# Computed density, transverse speed of sound and mean nearest-neighbour distance of crystals that contain molybdenum

Below are density, transverse speed of sound and mean nearest-neighbour distance of 9 crystals that contain molybdenum. They come from SevenNet-0 calculations run in SevenNet.

| crystal | density (g/cm³) | transverse speed of sound (km/s) | mean nearest-neighbour distance (Å) |
|---|---|---|---|
| TaMo (CsCl type) | 13.58 | 1.76 | 2.8018 |
| Ta3Mo2 (R-3m) | 14.17 | 1.56 | 2.7651 |
| TaWMoP3 (R3) | 10.25 | 2.52 | 2.4689 |
| Ta5MoC6 (C2/m) | 13.33 | 2.86 | 2.2114 |
| MoC (rock salt) | 8.54 | 2.08 | 2.1893 |
| HfMo3N4 (P2/m) | 10.38 | 3.50 | 2.1888 |
| TiMoC (P3m1) | 6.72 | 3.68 | 2.1042 |
| Nb5MoN6 (Cmmm) | 8.12 | 3.30 | 2.0961 |
| CrMoN2 (R-3m) | 7.81 | 2.65 | 2.0751 |

The mean nearest-neighbour distance and the transverse speed of sound tend to move in opposite directions. One exception involves HfMo3N4 and CrMoN2. Of the two, HfMo3N4 has the larger mean nearest-neighbour distance, 2.1888 Å to 2.0751 Å. Its transverse speed of sound, at 3.50 km/s, is higher than the 2.65 km/s of CrMoN2. The highest transverse speed of sound belongs to TiMoC. The lowest belongs to Ta3Mo2.